The table gives the lattice parameter a and lattice parameter b calculated for 10 crystals of space group Pnnm. The calculations were performed with ABINIT at the PBEsol level.

| crystal | a (Å) | b (Å) |
|---|---|---|
| CoTe2 | 5.2817 | 6.2240 |
| RuS2 | 4.5109 | 5.6049 |
| CoS2 | 4.4443 | 5.4014 |
| AlH3 | 5.4249 | 7.3547 |
| IrS2 | 4.7841 | 5.6265 |
| CoSe2 | 4.8128 | 5.7290 |
| CaCl2 | 6.2217 | 6.4486 |
| TaS2 | 5.5889 | 6.1844 |
| GaHO2 | 4.2609 | 4.8832 |
| PtS2 | 5.2537 | 5.4659 |

On the whole, crystals with a larger lattice parameter a are found to have a larger lattice parameter b. An exception is found for PtS2 and IrS2. The lattice parameter a of PtS2 is larger (5.2537 Å against 4.7841 Å), yet its lattice parameter b is smaller (5.4659 Å against 5.6265 Å).

The lattice parameter a rises consistently along the series CoS2 4.4443 Å, CoSe2 4.8128 Å, CoTe2 5.2817 Å, in which one element is exchanged for the one below it in the same group. The lattice parameter a ranges from 4.2609 Å for GaHO2 to 6.2217 Å for CaCl2.